# Net spin moments per atom of crystals that contain cobalt

For 8 crystals that contain cobalt, the net spin moments per atom were calculated with vdW-DF using SIESTA, and the results are collected in the table below. The geometries come from an earlier relaxation with PBEsol. No calculation was needed for the mean atomic mass, which is obtained from the formula.

\begin{tabular}{lrrr}
\hline
crystal & structure & mean atomic mass (u) & net moment per atom (μB) \\
\hline
CoSi & CsCl type & 44 & 0.25 \\
Co5B2 & C2/c & 45 & 0.70 \\
Ta4Co6CuRu & Cm & 104 & 0.16 \\
Al2Co5Cu3 & Pm & 54 & 0.63 \\
AlCo4 & R-3m & 53 & 1.08 \\
CoNi2 & CdI2 type & 59 & 0.98 \\
FeCo & Cmmm & 57 & 2.13 \\
FeCo2Ni3 & P4mm & 58 & 1.27 \\
\hline
\end{tabular}

The largest net spin moment per atom here is that of FeCo, 2.13 μB, and the smallest is found for Ta4Co6CuRu, 0.16 μB. In this table there is no clear relation between the net spin moment per atom and the mean atomic mass.